# Calculated band gaps of crystals of three elements

Below, the band gaps are listed for 8 crystals of three elements. These values were obtained from calculations with HSE06 in VASP 6.6.1. The crystal structures had been relaxed with PBE before these calculations were made. The mean atomic mass in the table was not calculated but follows from the formula of each crystal.

| crystal | structure | mean atomic mass (u) | band gap (eV) |
|---|---|---|---|
| Al2BiSb | I-42d | 96.18 | 1.0 |
| CaTiO3 | R3m | 27.19 | 3.9 |
| Rb2Hf2O5 | P4/mmm | 67.55 | 3.3 |
| Li6CdCl8 | Fm-3m | 29.18 | 5.7 |
| CrFeO3 | R3c | 31.17 | 3.1 |
| GaIn2As3 | P3m1 | 87.35 | 0.2 |
| CoSbS | P2_13 | 70.92 | 1.3 |
| Mg2SeS | P4/mmm | 39.91 | 3.0 |

The band gap ranges from 0.2 eV for GaIn2As3 to 5.7 eV for Li6CdCl8. The band gap and the mean atomic mass broadly run in opposite directions: the crystals with a larger band gap mostly have a lower mean atomic mass. An exception is seen with Al2BiSb and GaIn2As3: Al2BiSb has the larger band gap (1.0 eV against 0.2 eV), yet its mean atomic mass (96.18 u) is higher than that of GaIn2As3 (87.35 u).